# Crystals that contain nitrogen: density and band gap

None of the numbers in this table were measured. They are the density and band gap of 7 crystals that contain nitrogen, computed with PBEsol+U in VASP 6.6.1. Only the mean atomic mass does not come from the calculations, since it is determined by the formula.

| crystal | structure | density (g/cm³) | mean atomic mass (u) | band gap (eV) |
|---|---|---|---|---|
| ZrHfN2O | I4mm | 6.029 | 63 | 1.67 |
| HfTiN2O | I4mm | 5.656 | 54 | 1.40 |
| ZnAlSeN | R3m | 5.042 | 46 | 0.00 |
| CaMoN2 | P6_3/mmc | 6.165 | 41 | 0.00 |
| MgMoN2 | P6_3/mmc | 6.443 | 37 | 0.74 |
| Zn2GaPN4 | I-4 | 5.876 | 36 | 3.09 |
| ZnSiN2 | P3m1 | 4.949 | 30 | 1.13 |

Among these crystals, no consistent link between the density and the band gap stands out.